Calculations with RPBE in Quantum ESPRESSO supplied the maximum atomic spin moments for the 10 crystals of three elements listed here. The atomic positions and cell shapes come from a prior relaxation at the PBEsol level. The column for mean atomic mass stands apart from the others, since it is obtained from the formula alone.

```
crystal    structure  mean atomic mass (u)  max. spin moment of an atom (μB)
Co3Au3Ru2       P4mm                121.23                              1.90
Fe2CoPt         P4mm                 91.43                              2.93
Hf4CrN5         I4/m                 83.60                              2.11
Co4NiRu5      P4/mmm                 79.98                              1.44
Fe2GeSn        P-6m2                 75.76                              1.78
Co3MoGe4          R3                 70.41                              0.32
Co2Ni9Pt      P4/mmm                 70.10                              1.82
CdCuO2          P3m1                 51.99                              0.56
MnFe3N         Pm-3m                 47.30                              1.88
TiCrN2           P-6                 31.97                              0.30
```

The spread in maximum atomic spin moment is bounded by TiCrN2, at 0.30 μB, and Fe2CoPt, at 2.93 μB. As a rule, though not without exceptions, the maximum atomic spin moment rises with the mean atomic mass. One departure from the rule concerns Co4NiRu5 and MnFe3N. Although Co4NiRu5 has the higher mean atomic mass (79.98 u, compared with 47.30 u), its maximum atomic spin moment of 1.44 μB is smaller than the 1.88 μB of MnFe3N.